Calculated Fermi velocity and mean nearest-neighbour distance of crystals that contain tin

Calculations with r2SCAN in VASP gave the Fermi velocity and mean nearest-neighbour distance shown here. The set covers 10 crystals that contain tin.

| crystal | structure | mean Fermi velocity (×10⁵ m/s) | mean nearest-neighbour distance (Å) |
|---|---|---|---|
| TaSn2B | P3m1 | 3.09 | 2.43 |
| ZrSiSnC | Pmm2 | 3.92 | 2.18 |
| MnNiRhSn | F-43m | 4.20 | 2.67 |
| Ni2AuSn | F-43m | 6.18 | 2.68 |
| MnPtSn | half-Heusler | 6.77 | 2.69 |
| GeSnPbC | Pmm2 | 6.85 | 2.38 |
| Na2AgSn | F-43m | 7.06 | 3.06 |
| NaSn | P4/mmm | 9.93 | 3.18 |
| Ag2AuSn | P-6m2 | 12.07 | 2.91 |
| AuSn | R-3m | 14.01 | 2.85 |

Of all entries, AuSn shows the highest Fermi velocity, 14.01 ×10⁵ m/s. At the other end is TaSn2B, with 3.09 ×10⁵ m/s. In most cases, where the mean nearest-neighbour distance is larger, the Fermi velocity is higher. MnNiRhSn goes against this. Its mean nearest-neighbour distance is larger than that of GeSnPbC (2.67 Å against 2.38 Å). Yet its Fermi velocity is lower (4.20 ×10⁵ m/s against 6.85 ×10⁵ m/s). Mean Fermi velocity: 10.75 ×10⁵ m/s for the 3 crystals that contain gold, 5.97 ×10⁵ m/s for the others.

Calculations of this kind do not show whether all of these crystals can be made. Some of them exist only on paper.